# Calculated mean nearest-neighbour distance, surface energy, net spin moment per atom and work function of films that contain iron

Calculations with r2SCAN in the unnamed code gave mean nearest-neighbour distance, surface energy, net spin moment per atom and work function for 14 films that contain iron. The results are listed below.

```
crystal	crystal structure	film	mean nearest-neighbour distance (Å)	surface energy (J/m²)	net moment per atom (μB)	work function (eV)
Ba2FeBiO6(110)	Fm-3m	11.7 Å	2.0614	0.805	0.30	4.76
Sr2Fe2Se2OF2(100)	I4/mmm	8.0 Å	2.2990	0.823	0.89	3.38
FeCo8Ni3(10-10)	P-31m	3.7 Å	2.3242	2.568	1.78	4.34
FeNi3(311)	Cu3Au type	4.2 Å	2.3411	2.633	1.35	4.60
Fe2Co3Ge(10-10)	P-3m1	10.3 Å	2.4057	2.427	1.82	4.37
Fe6Co5Ni(010)	Cmmm	11.9 Å	2.4142	2.564	2.29	4.89
FeCo(110)	CsCl type	8.0 Å	2.4145	2.683	2.36	4.92
FeCo4Ni4(001)	I4/mmm	6.9 Å	2.4285	2.555	1.49	4.64
Al3Fe4(101)	I4/mmm	8.7 Å	2.4706	2.196	1.45	3.97
GaFe3(311)	Cu3Au type	5.4 Å	2.4775	2.271	2.00	4.30
Fe3Pt(311)	Cu3Au type	4.4 Å	2.4895	2.216	2.44	4.54
Al5Fe3(110)	P4/mmm	4.1 Å	2.5185	1.509	0.77	4.40
ZrFe6Ge4(0001)	R-3m	6.6 Å	2.5833	1.521	1.55	5.11
FeSn(10-11)	P6/mmm	5.2 Å	2.6041	1.075	1.26	4.57
```

Where the net spin moment per atom is larger, the surface energy is mostly higher too. Fe3Pt(311) does not follow this. Its net spin moment per atom is larger than that of FeNi3(311), 2.44 μB against 1.35 μB. Yet its surface energy is lower: 2.216 J/m² against 2.633 J/m². 5 crystals contain cobalt. Their mean net spin moment per atom is 1.95 μB. For the others it is 1.33 μB.